Volume per atom and band gap across a set of crystals of two elements

The table below lists the volume per atom and band gap of 9 crystals of two elements. All values were calculated with HSE06 in VASP.

```json
[
  {"crystal": "AlN (rock salt)", "volume per atom (Å³)": 8.2, "band gap (eV)": 6.09},
  {"crystal": "Al2O3 (R-3c)", "volume per atom (Å³)": 8.5, "band gap (eV)": 8.15},
  {"crystal": "CoSi (P2_13)", "volume per atom (Å³)": 10.4, "band gap (eV)": 0.00},
  {"crystal": "ZrO2 (Pbcn)", "volume per atom (Å³)": 12.4, "band gap (eV)": 5.99},
  {"crystal": "TiSi2 (I4/mmm)", "volume per atom (Å³)": 13.9, "band gap (eV)": 0.00},
  {"crystal": "Cu3Sn (Fm-3m)", "volume per atom (Å³)": 14.5, "band gap (eV)": 0.00},
  {"crystal": "AuPt (CsCl type)", "volume per atom (Å³)": 16.4, "band gap (eV)": 0.00},
  {"crystal": "Al2Ir (antifluorite)", "volume per atom (Å³)": 16.7, "band gap (eV)": 0.00},
  {"crystal": "Nb3Pt (Pm-3n)", "volume per atom (Å³)": 17.0, "band gap (eV)": 0.00}
]
```

Among these crystals, the volume per atom is largest for Nb3Pt (17.0 Å³) and smallest for AlN (8.2 Å³). The volume per atom and the band gap tend to move in opposite directions, so a larger volume per atom usually comes with a smaller band gap. Al2O3 and AlN go against this tendency. Al2O3 has the larger volume per atom of the two (8.5 Å³ against 8.2 Å³), but its band gap (8.15 eV) is larger than that of AlN (6.09 eV).